# Electron–phonon coupling constant, electron mean free path at 300 K and formation energy of crystals of two elements: calculated values

In the table that follows, 15 crystals of two elements are listed together with their electron–phonon coupling constant, electron mean free path at 300 K and formation energy. These values were not measured but calculated, with r2SCAN in the unnamed code.

| crystal | structure | electron–phonon coupling λ | electron mean free path at 300 K (nm) | formation energy (eV/atom) |
|---|---|---|---|---|
| Ta3B2 | P4/mbm | 0.21 | 17 | -0.737 |
| Ti3Pt | Pm-3n | 0.79 | 2 | -0.697 |
| CaSi | Cmcm | 0.24 | 9 | -0.609 |
| Ir2W | Cmcm | 0.38 | 7 | -0.303 |
| AlRh7 | Fm-3m | 0.38 | 7 | -0.285 |
| Al5Mo | R-3c | 0.31 | 12 | -0.263 |
| Li3Zn2 | R-3m | 0.53 | 8 | -0.164 |
| TiMo3 | Immm | 0.32 | 11 | -0.140 |
| TiMo2 | CdI2 type | 0.53 | 5 | -0.125 |
| AuPd3 | I4/mmm | 0.30 | 12 | -0.061 |
| InAg3 | I4/mmm | 0.33 | 18 | -0.048 |
| Al7Cu | Cmmm | 0.41 | 15 | -0.014 |
| W3Mo | Cmcm | 0.29 | 17 | -0.004 |
| MoSb | WC type | 0.36 | 8 | 0.243 |
| Cu4Mo | I4/m | 0.33 | 3 | 0.323 |

The values of the formation energy spanned the range between Ta3B2, with -0.737 eV/atom, and Cu4Mo, with 0.323 eV/atom. The values of the formation energy were scattered without a clear pattern when set against the electron mean free path at 300 K. For the 6 crystals that contain molybdenum, the mean formation energy was 0.006 eV/atom. For the rest of the table it was -0.324 eV/atom.